**Calculated density and effective hole mass of crystals of two elements**

We ran PBE+D3 calculations in CP2K on 6 crystals of two elements and collected their density and effective hole mass in the table below.

```
crystal          density (g/cm³)  hole mass (mₑ)
PbO (Pbcm)                   9.1            2.41
Sb2S3 (Pnma)                 4.5            0.90
CO2 (Fddd)                   2.9            1.24
KBr (rock salt)              2.6            1.43
Li3Bi (Fm-3m)                5.3            0.21
CaO (rock salt)              3.4            0.85
```

No crystal in the table has a density above that of PbO (9.1 g/cm³) or below that of KBr (2.6 g/cm³). Do not look for a trend between the density and the effective hole mass here, because the table does not show one.